Below are PBEsol values of shear modulus, density of states near the Fermi level and Fermi velocity for 10 crystals of space group Cmmm, all calculated with VASP.

| crystal | shear modulus (GPa) | DOS within 0.2 eV of the Fermi level (states/eV per atom) | mean Fermi velocity (×10⁵ m/s) |
|---|---|---|---|
| Sn | 14 | 0.55 | 13.603 |
| Al3In | 17 | 0.40 | 11.451 |
| MgAl3 | 35 | 0.39 | 9.972 |
| TaAg | 41 | 0.67 | 5.597 |
| ZnPd3 | 59 | 0.84 | 3.866 |
| ZrTi2C | 66 | 0.90 | 2.762 |
| TiVSi2 | 67 | 0.63 | 3.284 |
| VMo | 83 | 0.85 | 5.334 |
| Ni3Pd | 94 | 1.64 | 2.409 |
| NbW3 | 130 | 0.41 | 7.499 |

The shear modulus is highest for NbW3, at 130 GPa, and lowest for Sn, at 14 GPa. Crystals with a higher shear modulus tend to have a lower Fermi velocity. NbW3 runs against this trend: its shear modulus is higher than that of ZrTi2C (130 GPa against 66 GPa), yet its Fermi velocity is higher (7.499 ×10⁵ m/s against 2.762 ×10⁵ m/s).